## Crystals of space group C2/m that contain nickel: Young's modulus, bulk modulus, mean nearest-neighbour distance and transverse speed of sound

The table covers 9 crystals of space group C2/m that contain nickel. Their Young's modulus, bulk modulus, mean nearest-neighbour distance and transverse speed of sound were not measured but calculated, using MACE-MPA-0 as implemented in MACE.

```
crystal,Young's modulus (GPa),bulk modulus (GPa),mean nearest-neighbour distance (Å),transverse speed of sound (km/s)
CoNi4Si10,153,176,2.330,3.4
Fe3CoNi8,261,206,2.497,3.4
Fe3Ni8Rh,257,209,2.507,3.3
Li2ZrNiO4,129,92,2.083,3.3
CoNi2Pd,233,192,2.518,3.1
Co2NiPt,264,216,2.525,2.9
MnFeNi4Pt2,252,208,2.612,2.8
Co4NiPt2,247,220,2.503,2.7
Zn2NiPt3,177,184,2.649,2.1
```

The mean nearest-neighbour distance was largest for Zn2NiPt3 and smallest for Li2ZrNiO4, with values of 2.649 Å and 2.083 Å. A larger mean nearest-neighbour distance tended to go with a lower transverse speed of sound in this table. Not every pair followed it. Fe3CoNi8 had a larger mean nearest-neighbour distance than Li2ZrNiO4 (2.497 Å against 2.083 Å), but a transverse speed of sound of 3.4 km/s, which was higher than the 3.3 km/s of Li2ZrNiO4. CoNi2Pd compared with Co4NiPt2 is an exception too. Although the mean nearest-neighbour distance of CoNi2Pd is larger (2.518 Å against 2.503 Å), its transverse speed of sound is higher: 3.1 km/s against 2.7 km/s. A close match in mean nearest-neighbour distance (2.497 Å for Fe3CoNi8, 2.503 Å for Co4NiPt2) did not carry over to the transverse speed of sound, which was 3.4 km/s and 2.7 km/s respectively.